This table gathers density of states near the Fermi level, maximum atomic spin moment and degree of spin polarisation near the Fermi level for 10 crystals that contain nickel. All of them came from r2SCAN calculations run in VASP 6.6.1. The calculations started from structures that had already been relaxed with PBEsol.

```
crystal               DOS within 0.2 eV of the Fermi level (states/eV per atom)  max. spin moment of an atom (μB)  degree of spin polarisation (%)
ThNi5 (P6/mmm)                                                             0.79                             0.360                               51
LaNi5 (P6/mmm)                                                             0.69                             0.431                               56
VNiSi (half-Heusler)                                                       1.10                             0.943                               95
Al5CoNi2Ru (Pmm2)                                                          0.45                             1.627                               15
In2CoNi2 (P3m1)                                                            0.57                             1.766                               19
Co2NiCu2 (Immm)                                                            0.73                             1.829                               57
Co2NiAg (Pmm2)                                                             0.84                             1.981                               67
HfFeCoNi (Pmm2)                                                            0.64                             2.878                               54
FeNi2Pt (Pmmm)                                                             0.78                             3.136                               58
MnFe2Ni5 (Pmmm)                                                            0.62                             3.541                               51
```

Broadly, the crystals with the higher densities of states near the Fermi level were also those with the higher degrees of spin polarisation near the Fermi level. The tendency did not hold for ThNi5 and LaNi5. Although ThNi5 had the higher density of states near the Fermi level, 0.79 states/eV per atom against 0.69 states/eV per atom, its degree of spin polarisation near the Fermi level was lower (51 % against 56 %). At one end of the range was VNiSi, with a density of states near the Fermi level of 1.10 states/eV per atom. At the other was Al5CoNi2Ru, with 0.45 states/eV per atom.